The table below lists the outward shift of the neighbours, maximum shift of a host atom and gap between filled and empty levels of 8 point defects in crystals that contain yttrium, calculated with PBE in VASP 6.6.1.

```
crystal   crystal structure                                                                             defect  mean outward shift of neighbours (Å)  max. shift of a host atom (Å)  gap between filled and empty levels (eV)
LaYO3                    Cm            La vacancy, +4.5% biaxial strain in the (10-10) plane, cell of 29 atoms                                   0.4                            0.7                                     0.000
Y2TaNbO8                 P2                                          O vacancy (site 2 of 4), cell of 23 atoms                                  -0.1                            0.2                                     0.711
YAl2InN4              P-42m                                                        Y vacancy, cell of 31 atoms                                   0.1                            0.1                                     0.242
YAlInN3                P3m1                                 N vacancy (next to 3 Al and 3 Y), cell of 23 atoms                                   0.1                            0.1                                     0.000
YScAlN3                P3m1                                 N vacancy (next to 3 Al and 3 Y), cell of 23 atoms                                   0.1                            0.1                                     0.000
YSc5N6                 P2/m                                          N vacancy (site 1 of 4), cell of 23 atoms                                   0.1                            0.1                                     0.000
Y2O3                  P-3m1  O vacancy (4-fold site), +1% biaxial strain in the (0001) plane, cell of 29 atoms                                   0.0                            0.1                                     1.048
Y2ScInN4                R3m      Sc-on-In antisite, −3.6% biaxial strain in the (0001) plane, cell of 32 atoms                                   0.0                            0.1                                     0.528
```

Crystals with a larger gap between filled and empty levels generally have a smaller outward shift of the neighbours. Against this tendency, the outward shift of the neighbours of the O vacancy in Y2O3 is larger than that of the O vacancy in Y2TaNbO8, 0.0 Å as opposed to -0.1 Å, even though the O vacancy in Y2O3 has the larger gap between filled and empty levels of the two (1.048 eV as opposed to 0.711 eV). Separating the 3 crystals that contain oxygen from the rest gives mean gap between filled and empty levels values of 0.586 eV and 0.154 eV respectively.